## A table of calculated band gap and volume per atom for crystals that contain caesium

For 15 crystals that contain caesium, the band gap and volume per atom were computed at the SCAN level with VASP 6.6.1. The values are given in the table. The mean atomic mass in the table was obtained directly from the formula and not from the calculations.

```json
[
  {"crystal": "CsLiSe", "structure": "P4/nmm", "band gap (eV)": 2.80, "volume per atom (Å³)": 28.970, "mean atomic mass (u)": 72.94},
  {"crystal": "CsAu3Se2", "structure": "P-3m1", "band gap (eV)": 2.16, "volume per atom (Å³)": 30.734, "mean atomic mass (u)": 146.96},
  {"crystal": "CsCdBr3", "structure": "cubic perovskite", "band gap (eV)": 1.33, "volume per atom (Å³)": 33.812, "mean atomic mass (u)": 97.01},
  {"crystal": "Cs2AgSbCl6", "structure": "Fm-3m", "band gap (eV)": 1.50, "volume per atom (Å³)": 30.291, "mean atomic mass (u)": 70.81},
  {"crystal": "CsHF2", "structure": "I4/mcm", "band gap (eV)": 7.27, "volume per atom (Å³)": 17.919, "mean atomic mass (u)": 42.98},
  {"crystal": "CsGeI3", "structure": "cubic perovskite", "band gap (eV)": 0.48, "volume per atom (Å³)": 41.245, "mean atomic mass (u)": 117.25},
  {"crystal": "CsK", "structure": "CsCl type", "band gap (eV)": 0.00, "volume per atom (Å³)": 96.653, "mean atomic mass (u)": 86.00},
  {"crystal": "Cs2SnBr6", "structure": "Fm-3m", "band gap (eV)": 1.75, "volume per atom (Å³)": 36.181, "mean atomic mass (u)": 95.99},
  {"crystal": "Cs2O", "structure": "Pnnm", "band gap (eV)": 1.34, "volume per atom (Å³)": 32.605, "mean atomic mass (u)": 93.94},
  {"crystal": "CsF", "structure": "rock salt", "band gap (eV)": 6.08, "volume per atom (Å³)": 26.860, "mean atomic mass (u)": 75.95},
  {"crystal": "CsZnF3", "structure": "cubic perovskite", "band gap (eV)": 4.49, "volume per atom (Å³)": 14.896, "mean atomic mass (u)": 51.06},
  {"crystal": "Cs2O", "structure": "R-3m", "band gap (eV)": 1.29, "volume per atom (Å³)": 33.924, "mean atomic mass (u)": 93.94},
  {"crystal": "CsSnBrCl2", "structure": "P4/mmm", "band gap (eV)": 0.69, "volume per atom (Å³)": 36.087, "mean atomic mass (u)": 80.48},
  {"crystal": "Cs2NaSbCl6", "structure": "Fm-3m", "band gap (eV)": 3.35, "volume per atom (Å³)": 30.827, "mean atomic mass (u)": 62.33},
  {"crystal": "CsAlF4", "structure": "I-4m2", "band gap (eV)": 7.61, "volume per atom (Å³)": 18.879, "mean atomic mass (u)": 39.31}
]
```

The band gap ranged from 0.00 eV for CsK to 7.61 eV for CsAlF4. Across the table, the band gap mostly decreased where the volume per atom increased.

One deviation concerned Cs2SnBr6 and CsCdBr3. Although Cs2SnBr6 had the larger volume per atom, with 36.181 Å³ against 33.812 Å³, its band gap (1.75 eV) was larger than that of CsCdBr3 (1.33 eV). Grouping the crystals showed a mean band gap of 6.36 eV for the 4 that contain fluorine, against 1.52 eV for all others.